For 8 crystals of three elements, the minimum direct gap, effective hole mass and effective electron mass were calculated with PBEsol. The calculations were done in GPAW 26.7.0. The table shows the results. A relaxation with HSE06 was done first. The calculations here use the resulting structures. The mean atomic mass follows from the formula alone. No calculation was needed for it.

| crystal | structure | mean atomic mass (u) | minimum direct gap (eV) | hole mass (mₑ) | electron mass (mₑ) |
|---|---|---|---|---|---|
| AuSbTe | C2/c | 149 | 0.47 | 0.178 | 0.155 |
| B2SbAs | P-4m2 | 55 | 0.51 | 0.233 | 0.315 |
| B2AsP | P-4m2 | 32 | 0.89 | 0.260 | 0.319 |
| Bi2SeO2 | I4/mmm | 106 | 1.37 | 0.485 | 0.158 |
| BeGeN2 | I-42d | 27 | 3.29 | 0.552 | 0.351 |
| Ag2SiSe3 | Cmc2_1 | 80 | 0.72 | 0.659 | 0.102 |
| GaAsO3 | R3m | 39 | 3.03 | 1.566 | 0.354 |
| InAsO3 | R3m | 48 | 2.84 | 2.124 | 0.453 |

The largest minimum direct gap in the table belongs to BeGeN2 (3.29 eV). The smallest minimum direct gap belongs to AuSbTe (0.47 eV). Most crystals with a larger minimum direct gap also show a larger effective electron mass. This does not have to hold for every pair. The trend does not hold for BeGeN2 and InAsO3. BeGeN2 has a minimum direct gap of 3.29 eV, while InAsO3 has 2.84 eV. However, BeGeN2 has an effective electron mass of 0.351 mₑ, which is smaller than the 0.453 mₑ of InAsO3. I split the table into two groups. The 3 crystals that contain oxygen have a mean minimum direct gap of 2.41 eV. For the rest, the mean is 1.18 eV.